Calculations with PET-OMat-S in UPET 0.3.1 supplied the Debye temperature, density and shear modulus for the 13 crystals of two elements listed here. Mean atomic masses follow from the chemical formulas and are therefore not computed quantities.

| crystal | structure | elastic Debye temperature (K) | density (g/cm³) | mean atomic mass (u) | shear modulus (GPa) |
|---|---|---|---|---|---|
| MoTe2 | Pa-3 | 214.55 | 7.63 | 117 | 27.24 |
| MgAg | CsCl type | 274.34 | 5.92 | 66 | 28.20 |
| Cu4W | I4/m | 246.52 | 11.42 | 88 | 33.26 |
| SiSn | I2_12_12_1 | 300.05 | 4.42 | 73 | 33.32 |
| ZrCd2 | cubic Laves | 266.35 | 8.07 | 105 | 40.26 |
| Si2Ge | I4_1/amd | 484.23 | 3.34 | 43 | 55.69 |
| NiCu6 | C2/m | 367.80 | 9.00 | 63 | 55.86 |
| Pd3Ir | P-3m1 | 282.74 | 14.12 | 128 | 61.25 |
| AlMo2 | I4/mmm | 415.11 | 7.77 | 73 | 75.26 |
| NiW | P4/mmm | 343.21 | 15.06 | 121 | 89.55 |
| Co2Ni | Cm | 487.64 | 9.06 | 59 | 95.89 |
| Pt5Ir4 | I4/mmm | 293.30 | 21.32 | 194 | 100.46 |
| RhRu3 | Cu3Au type | 530.79 | 12.18 | 102 | 181.66 |

As a rule, though not without exceptions, the Debye temperature rises with the shear modulus. The tendency does not hold everywhere. For Pt5Ir4, the shear modulus is 100.46 GPa, above the 55.69 GPa of Si2Ge, but the Debye temperature of Pt5Ir4, 293.30 K, is lower than that of Si2Ge, 484.23 K. Among these crystals, RhRu3 has the highest shear modulus, at 181.66 GPa, and MoTe2 the lowest, at 27.24 GPa.